# Maximum atomic spin moment and density of states near the Fermi level computed for a set of point defects in crystals that contain oxygen

Computed values of the maximum atomic spin moment and density of states near the Fermi level are given for 10 point defects in crystals that contain oxygen. We used HSE06 within the unnamed code. The geometries come from an earlier relaxation with r2SCAN.

\begin{tabular}{lrrrr}
\hline
crystal & crystal structure & defect & max. spin moment of an atom (μB) & DOS within 0.4 eV of the Fermi level (states/eV per atom) \\
\hline
VO2 & P4\_2/mnm & La-doped, cell of 24 atoms & 1.6 & 0.00 \\
Sr2Fe2Se2OF2 & I4/mmm & Fe vacancy, cell of 35 atoms & 3.9 & 0.00 \\
V2O3 & R-3c & N-doped, cell of 40 atoms & 1.7 & 0.01 \\
MoSnO4 & I4\_1md & Ta-doped, cell of 24 atoms & 1.8 & 0.03 \\
RuBi6O12 & R-3 & Bi vacancy, cell of 37 atoms & 0.5 & 0.09 \\
CrAg2O2 & P-3m1 & O vacancy, cell of 34 atoms & 2.6 & 0.09 \\
Sr2AlMoO6 & Fm-3m & Al vacancy, cell of 39 atoms & 0.3 & 0.10 \\
Mn2ZnO6 & P-31m & Mn vacancy, cell of 26 atoms & 2.7 & 0.11 \\
CaRuPb2O6 & R-3 & Ca-on-Pb antisite, cell of 30 atoms & 1.7 & 0.12 \\
ScMnAsO & P4/nmm & Mn vacancy, cell of 31 atoms & 4.2 & 0.18 \\
\hline
\end{tabular}

The maximum atomic spin moment spans from 0.3 μB for the Al vacancy in Sr2AlMoO6 to 4.2 μB for the Mn vacancy in ScMnAsO. The table gives no clear link between the maximum atomic spin moment and the density of states near the Fermi level.